Here are 10 crystals that contain selenium with their formation energy, density of states near the Fermi level, volume per atom and density. The values come from rVV10 calculations run in the unnamed code.

| crystal | structure | formation energy (eV/atom) | DOS within 0.2 eV of the Fermi level (states/eV per atom) | volume per atom (Å³) | density (g/cm³) |
|---|---|---|---|---|---|
| NbSeS | R3m | −0.983 | 0.98 | 21.485 | 5.3 |
| TaCoTe2Se2 | P-6m2 | −0.363 | 0.80 | 23.531 | 7.7 |
| TaWTeSe3 | P3m1 | −0.463 | 0.50 | 23.359 | 8.6 |
| CdGeSe2 | P-6m2 | −0.175 | 0.49 | 31.540 | 4.5 |
| CdSnTeSe2 | R3m | −0.265 | 0.46 | 27.675 | 6.2 |
| CdSnSe2 | P-6m2 | −0.283 | 0.35 | 34.602 | 4.7 |
| CdSnSe2 | P4mm | −0.251 | 0.20 | 28.558 | 5.7 |
| Ga2Ge2Se5 | P-3m1 | −0.327 | 0.18 | 23.216 | 5.4 |
| GePbSe2 | P-6m2 | −0.185 | 0.18 | 34.461 | 5.3 |
| Ti3SeS5 | R3 | −1.384 | 0.17 | 20.099 | 3.5 |

CdSnSe2 (P-6m2) has the largest volume per atom in the table at 34.602 Å³, and Ti3SeS5 the smallest at 20.099 Å³. As a rule, though with exceptions, the volume per atom is larger where the formation energy is higher. Compare CdGeSe2 and CdSnSe2 (P-6m2): CdGeSe2 has a formation energy of −0.175 eV/atom and CdSnSe2 (P-6m2) one of −0.283 eV/atom, so CdGeSe2 has the higher formation energy. Its volume per atom is smaller, though: 31.540 Å³ for CdGeSe2, 34.602 Å³ for CdSnSe2 (P-6m2). The 4 crystals that contain cadmium have a mean volume per atom of 30.594 Å³, the others one of 24.358 Å³.